# Worked example on crystals that contain beryllium: Poisson's ratio, shear modulus and Debye temperature

Using UPET 0.3.1 with PET-OMat-S, the Poisson's ratio, shear modulus and Debye temperature were calculated for each of 11 crystals that contain beryllium, and the table records the results.

| crystal | Poisson's ratio | shear modulus (GPa) | elastic Debye temperature (K) |
|---|---|---|---|
| BeCd5Te4Se2 (P3m1) | 0.332 | 15.0 | 175.8 |
| BeHg3O4 (I-42m) | 0.417 | 17.8 | 188.3 |
| BeAg2SnS4 (I-4) | 0.344 | 20.9 | 258.0 |
| Be5Hg2TeS6 (R3m) | 0.289 | 32.6 | 324.4 |
| Mg3Zn2BeCd2S8 (Cmm2) | 0.322 | 24.7 | 326.1 |
| BeTe (zinc blende) | 0.213 | 39.4 | 326.7 |
| Zn4Be2Se3S3 (Cm) | 0.274 | 35.6 | 353.4 |
| Mg3Be3Cd2S8 (Cmm2) | 0.314 | 27.7 | 372.7 |
| Ti8Mn4BeOs3 (Pm-3m) | 0.316 | 75.5 | 405.3 |
| Be6TeSe5 (Cm) | 0.208 | 50.4 | 424.1 |
| CaBe2AsP (C2/m) | 0.226 | 49.5 | 503.6 |

Crystals with a higher Debye temperature mostly had a higher shear modulus as well, though the tendency was not strict. For Mg3Be3Cd2S8 compared with BeTe, the tendency was reversed. The Debye temperature was 372.7 K against 326.7 K, while the shear modulus was 27.7 GPa against 39.4 GPa, so Mg3Be3Cd2S8 had the higher Debye temperature and still the lower shear modulus. The shear modulus was highest for Ti8Mn4BeOs3 and lowest for BeCd5Te4Se2, with values of 75.5 GPa and 15.0 GPa. Taking only the 3 crystals that contain cadmium, we obtained a mean shear modulus of 22.5 GPa, compared with 40.2 GPa for all others.